## Table of minimum direct gap and volume per atom for crystals that contain bromine

Below are 20 crystals that contain bromine with their minimum direct gap and volume per atom. Each value was calculated in VASP with r2SCAN.

| crystal | minimum direct gap (eV) | volume per atom (Å³) |
|---|---|---|
| Cs3LaBr6 (Fm-3m) | 4.736 | 50.3 |
| YBr3 (ReO3 type) | 4.133 | 43.0 |
| Sr2Br2O (Cmmm) | 4.046 | 26.7 |
| Ca3BBr3N2 (R32) | 3.811 | 24.7 |
| Pb4IBr7 (Cm) | 3.049 | 38.3 |
| Cs4CaPb3Br12 (Im-3m) | 2.841 | 40.8 |
| KGe2Br5 (I4/mcm) | 2.451 | 30.9 |
| Ga4Br7 (R-3m) | 2.446 | 32.0 |
| Tl3Br2Cl (P-6m2) | 2.432 | 35.6 |
| Cs2Pb2Br5Cl (Fmm2) | 2.223 | 39.4 |
| Rb6Br4O (R-3c) | 1.993 | 37.3 |
| Ca2PBr (P-6m2) | 1.769 | 31.7 |
| CsCdBr3 (cubic perovskite) | 1.752 | 34.1 |
| Tl2SnBr6 (Fm-3m) | 1.537 | 32.6 |
| K2GeBr6 (P4/mnc) | 1.304 | 31.2 |
| Ag2SnBr6 (Fm-3m) | 1.175 | 29.9 |
| Na2PdBr3Cl (Amm2) | 0.997 | 26.9 |
| Pb2SbBr (P3m1) | 0.771 | 38.5 |
| Cs2GeSnBr2Cl4 (I4/mmm) | 0.679 | 33.4 |
| CsRbSn2Br6 (P4/mmm) | 0.678 | 39.6 |

Among these crystals, the volume per atom of Cs3LaBr6 is largest, at 50.3 Å³. The volume per atom of Ca3BBr3N2 is smallest, at 24.7 Å³. The volume per atom does not follow the minimum direct gap in any clear way in these data.